For this report I calculated the elastic constant C44, formation energy and longitudinal speed of sound of 9 crystals of three elements, using MACE-MPA-0+D3(BJ) in MACE, and the results are gathered in the table below.

```
crystal,structure,C44 (GPa),formation energy (eV/atom),longitudinal speed of sound (km/s)
BiAsTe2,P3m1,20,-0.10,3.003
LiInSe2,P-4m2,22,-0.88,3.538
In2SbP,P-4m2,27,-0.08,3.852
In4PN3,P-43m,52,0.01,5.088
ScInN2,R3m,35,-0.88,5.985
GaBP2,P3m1,48,-0.14,6.632
SnSiO4,F-43m,41,-2.11,7.284
ScAlO3,P6_3/mmc,143,-3.50,9.411
MgSiO3,R32,127,-2.87,9.994
```

Broadly speaking, the formation energy falls as the longitudinal speed of sound rises, though there are some exceptions. One exception concerns In4PN3 and BiAsTe2. The longitudinal speed of sound is higher for In4PN3 (5.088 km/s) than for BiAsTe2 (3.003 km/s), while the formation energy of In4PN3, at 0.01 eV/atom, is higher than that of BiAsTe2, at -0.10 eV/atom. Averaged over the 3 crystals that contain oxygen, the formation energy is -2.83 eV/atom, compared with -0.35 eV/atom for the rest.